The formation energy, lattice parameter a and density of states near the Fermi level of crystals of the NiAs type

Calculations with AM05 in SIESTA have given us the formation energy, lattice parameter a and density of states near the Fermi level of 8 crystals of the NiAs type, which are set out in the table below.

\begin{tabular}{lrrr}
\hline
crystal & formation energy (eV/atom) & a (Å) & DOS within 0.2 eV of the Fermi level (states/eV per atom) \\
\hline
InSn & 0.1036 & 4.54 & 0.53 \\
CoBi & 0.3353 & 4.02 & 0.96 \\
CdSe & -0.4672 & 4.01 & 0.05 \\
CoSb & -0.0833 & 3.84 & 0.68 \\
SiGe & 0.2762 & 3.77 & 0.36 \\
CoAs & -0.2432 & 3.52 & 0.67 \\
CoP & -0.5999 & 3.33 & 0.55 \\
NbN & -1.3138 & 2.91 & 0.30 \\
\hline
\end{tabular}

The formation energy ranges from −1.3138 eV/atom for NbN up to 0.3353 eV/atom for CoBi. As the formation energy becomes higher, the lattice parameter a generally becomes larger as well, though a few crystals may depart from this pattern. Against this trend, SiGe combines a higher formation energy than CdSe (0.2762 eV/atom versus −0.4672 eV/atom) with a lattice parameter a that is smaller (3.77 Å versus 4.01 Å). The values CoP −0.5999 eV/atom, CoAs −0.2432 eV/atom, CoSb −0.0833 eV/atom, CoBi 0.3353 eV/atom show the formation energy rising with every step down the group of the one element that changes.